Using LDA in VASP, maximum atomic spin moments were calculated for 10 crystals of four elements, and the table gives the results. The crystal structures were relaxed beforehand with another method, PBE+D3(BJ). The mean atomic mass needs no calculation of the crystal, since the formula fixes it.

```json
[
  {"crystal": "V2Pt2TeS7", "structure": "P3m1", "max. spin moment of an atom (μB)": 0.337, "mean atomic mass (u)": 70.34},
  {"crystal": "TiMoTeS3", "structure": "P3m1", "max. spin moment of an atom (μB)": 0.185, "mean atomic mass (u)": 61.27},
  {"crystal": "VW2MoS8", "structure": "P3m1", "max. spin moment of an atom (μB)": 0.042, "mean atomic mass (u)": 64.25},
  {"crystal": "Hf3V2Te2Se8", "structure": "P3m1", "max. spin moment of an atom (μB)": 1.196, "mean atomic mass (u)": 101.62},
  {"crystal": "VReSeS3", "structure": "P3m1", "max. spin moment of an atom (μB)": 0.001, "mean atomic mass (u)": 68.72},
  {"crystal": "ZrHf2VS8", "structure": "P-3m1", "max. spin moment of an atom (μB)": 1.068, "mean atomic mass (u)": 62.97},
  {"crystal": "VMoTe2S2", "structure": "P3m1", "max. spin moment of an atom (μB)": 0.525, "mean atomic mass (u)": 77.70},
  {"crystal": "Ti3V2Se8S2", "structure": "P3m1", "max. spin moment of an atom (μB)": 0.690, "mean atomic mass (u)": 62.76},
  {"crystal": "Nb3VSe4S4", "structure": "P-3m1", "max. spin moment of an atom (μB)": 0.293, "mean atomic mass (u)": 64.48},
  {"crystal": "V2Mo2TeS7", "structure": "P3m1", "max. spin moment of an atom (μB)": 0.417, "mean atomic mass (u)": 53.82}
]
```

Here, knowing the mean atomic mass of a crystal says little about its maximum atomic spin moment. The maximum atomic spin moment is largest for Hf3V2Te2Se8 (1.196 μB) and smallest for VReSeS3 (0.001 μB).